Calculated density of states near the Fermi level and mean nearest-neighbour distance for crystals of space group P6_3/mmc

For 12 crystals of space group P6_3/mmc, the density of states near the Fermi level and mean nearest-neighbour distance were calculated with rSCAN, using GPAW 26.7.0. The results are given in the following table.

```
crystal	DOS within 0.2 eV of the Fermi level (states/eV per atom)	mean nearest-neighbour distance (Å)
TiGe	0.3	2.5139
SrIrAs	0.8	2.7196
V2GeC	0.6	2.1773
TaGe	0.8	2.5424
ReB2	0.2	1.9534
ReC2	0.4	2.1087
Al	0.4	2.8230
Sn	0.0	2.8361
AlP	0.1	2.3355
SrRhAs	0.9	2.7247
CoSi	0.8	2.2307
SrPtAs	0.6	2.7584
```

The mean nearest-neighbour distance ranges from 1.9534 Å for ReB2 to 2.8361 Å for Sn. The mean nearest-neighbour distance does not follow the density of states near the Fermi level in any evident way here.